# Point defects in crystals that contain cobalt compared by maximum atomic spin moment and density of states near the Fermi level

Here we collect calculated maximum atomic spin moment and density of states near the Fermi level for 10 point defects in crystals that contain cobalt. The calculations used PBEsol and were run in VASP. The crystal structures had been relaxed with PBE before these calculations.

```
crystal      crystal structure                               defect  max. spin moment of an atom (μB)  DOS within 0.4 eV of the Fermi level (states/eV per atom)
VFeCoSi                  F-43m  Co-on-Fe antisite, cell of 32 atoms                             1.083                                                      0.697
Fe5Co2                    Fmmm                               25% Zn                             2.579                                                      0.933
CaCo2As2                I4/mmm                               25% Ge                             0.525                                                      0.687
Zr2FeCo3                  R-3m                             12.5% Na                             2.080                                                      1.147
Mn3Co3Sn2                 Amm2                             8.33% Ti                             2.634                                                      1.114
ScTiCo4                  F-43m         Co vacancy, cell of 23 atoms                             0.961                                                      1.303
Mn3Co3Pt2                 P4mm                             12.5% Au                             3.506                                                      1.099
Mn2CoCuSb2                 R3m         Co vacancy, cell of 23 atoms                             3.894                                                      0.400
Co2NiSi6                 P-3m1                               25% Mn                             1.349                                                      0.335
Mn2FeCo3Ni6               Pmm2                             16.7% Li                             3.163                                                      1.113
```

Knowing the density of states near the Fermi level of a crystal in this table tells you little about its maximum atomic spin moment.